## Worked example with crystals of space group I4mm and their minimum optical phonon frequency and elastic constant C12

We calculated the minimum optical phonon frequency and elastic constant C12 for 19 crystals of space group I4mm and collected the results in the table below. The method was MACE-MPA-0, and the program was MACE 0.3.16.

| crystal | min. optical phonon at Γ (cm⁻¹) | C12 (GPa) |
|---|---|---|
| SrGdCuO4 | 31 | 57 |
| LaInRh2Pb | 32 | 72 |
| ScBiSO2 | 34 | 59 |
| HfCuPbO4 | 47 | 147 |
| Ba3ZrHfO7 | 60 | 65 |
| Pt3IrSi4 | 67 | 131 |
| PdPt3Si4 | 69 | 113 |
| Sr3NbAlO7 | 72 | 76 |
| HfNb2CN2 | 89 | 268 |
| GdAl3Ni | 90 | 37 |
| ScIrSi3 | 91 | 101 |
| BaFe2SbP | 99 | 49 |
| Al2NiAgRu | 100 | 105 |
| CoNiMoSi6 | 107 | 128 |
| Zr2NbCN2 | 110 | 217 |
| LiGdAl3 | 111 | 50 |
| ZrHfN2O | 130 | 126 |
| FeCoNi | 134 | 70 |
| VCoCu | 160 | 186 |

Of all the crystals, HfNb2CN2 had the highest elastic constant C12 (268 GPa), while GdAl3Ni had the lowest (37 GPa). We looked for a trend between the elastic constant C12 and the minimum optical phonon frequency and did not find one in this table.